Listed here are 9 crystals of three elements together with their volume per atom, density of states near the Fermi level and Fermi velocity, each obtained from a PW91 calculation in SIESTA.

| crystal | structure | volume per atom (Å³) | DOS within 0.2 eV of the Fermi level (states/eV per atom) | mean Fermi velocity (×10⁵ m/s) |
|---|---|---|---|---|
| HgPtAs2 | R3m | 25.6 | 0.544 | 5.968 |
| InAuP2 | P-4m2 | 23.4 | 0.228 | 6.136 |
| MgSc2Al | Heusler | 20.9 | 0.685 | 3.100 |
| ZnNiSb | half-Heusler | 17.8 | 0.416 | 7.662 |
| Li2InPd | F-43m | 16.7 | 0.380 | 8.720 |
| LiPd2Sb | Heusler | 16.5 | 0.419 | 7.748 |
| LiZnPd2 | Heusler | 13.8 | 0.174 | 10.525 |
| MgSiN2 | P-6m2 | 13.5 | 0.638 | 2.064 |
| ZrNbN2 | P-6m2 | 11.5 | 0.392 | 4.159 |

The largest volume per atom in the set belongs to HgPtAs2 (25.6 Å³), and the smallest belongs to ZrNbN2 (11.5 Å³). No consistent pattern links the volume per atom to the density of states near the Fermi level among these crystals.